Results for films with (100) faces: band gap and electron affinity

The band gap and electron affinity given here for 9 films with (100) faces were obtained by calculation, with PBEsol as the method and VASP 6.6.1 as the code.

```
crystal        crystal structure                     film  band gap (eV)  electron affinity (eV)
MgScSe2I(100)              I-4m2                    6.4 Å           0.20                     4.7
V2CuO6(100)                  P-1                    3.5 Å           0.46                     6.0
Zr2SeO3(100)                   –  10 Å, Se at the surface           0.62                     5.1
GeSnO4(100)                    –   10 Å, O at the surface           0.65                     7.1
Al4GaP5(100)                 I-4                   13.0 Å           0.79                     4.8
Ag2Se(100)                  Cmcm                    4.6 Å           1.80                     3.7
KC(100)                     Immm                   11.7 Å           2.98                     0.9
TiGeO4(100)                 Imm2                    5.6 Å           3.89                     4.1
MgSiO3(100)                    –   12 Å, O at the surface           4.52                     3.2
```

Looking at the electron affinity column, GeSnO4(100) stands at the top with 7.1 eV, whereas KC(100), at 0.9 eV, has the smallest electron affinity of the table. Across the table, crystals with a larger electron affinity mostly have a smaller band gap, although the link is not strict. The comparison between GeSnO4(100) and MgScSe2I(100) departs from this pattern, since GeSnO4(100) has the larger electron affinity, 7.1 eV against 4.7 eV, while its band gap is larger, 0.65 eV against 0.20 eV. The 5 crystals that contain oxygen have a mean electron affinity of 5.1 eV, while the remaining crystals average 3.5 eV.